## Calculated ionisation energy, electron affinity and mean nearest-neighbour distance for films with (100) faces

The table below lists the ionisation energy, electron affinity and mean nearest-neighbour distance of 9 films with (100) faces, calculated with PBE in VASP.

```json
[
  {"crystal": "NaZnSb(100)", "crystal structure": "–", "film": "9 Å, Zn at the surface", "ionisation energy (eV)": 3.452, "electron affinity (eV)": 3.30, "mean nearest-neighbour distance (Å)": 2.85},
  {"crystal": "In3BiP2(100)", "crystal structure": "–", "film": "7 Å, P at the surface", "ionisation energy (eV)": 4.414, "electron affinity (eV)": 4.35, "mean nearest-neighbour distance (Å)": 2.71},
  {"crystal": "Sn4PbSe5(100)", "crystal structure": "I4/mmm", "film": "4.3 Å", "ionisation energy (eV)": 4.760, "electron affinity (eV)": 3.52, "mean nearest-neighbour distance (Å)": 2.80},
  {"crystal": "PdP2(100)", "crystal structure": "C2/c", "film": "5.9 Å", "ionisation energy (eV)": 4.970, "electron affinity (eV)": 4.83, "mean nearest-neighbour distance (Å)": 2.24},
  {"crystal": "Mg2Zn3O5(100)", "crystal structure": "C2/m", "film": "13.6 Å", "ionisation energy (eV)": 5.170, "electron affinity (eV)": 3.92, "mean nearest-neighbour distance (Å)": 2.08},
  {"crystal": "LaLuO3(100)", "crystal structure": "P2_1/m", "film": "11.9 Å", "ionisation energy (eV)": 5.248, "electron affinity (eV)": 1.96, "mean nearest-neighbour distance (Å)": 2.24},
  {"crystal": "Sr2ZrTiO6(100)", "crystal structure": "I4/m", "film": "8.5 Å", "ionisation energy (eV)": 5.946, "electron affinity (eV)": 3.08, "mean nearest-neighbour distance (Å)": 2.06},
  {"crystal": "MgTaNbO6(100)", "crystal structure": "P4_2nm", "film": "4.8 Å", "ionisation energy (eV)": 7.996, "electron affinity (eV)": 4.91, "mean nearest-neighbour distance (Å)": 1.88},
  {"crystal": "MgF2(100)", "crystal structure": "rutile", "film": "4.7 Å", "ionisation energy (eV)": 9.430, "electron affinity (eV)": 3.07, "mean nearest-neighbour distance (Å)": 1.93}
]
```

The ionisation energy and the electron affinity do not appear to be related in any systematic way for these crystals.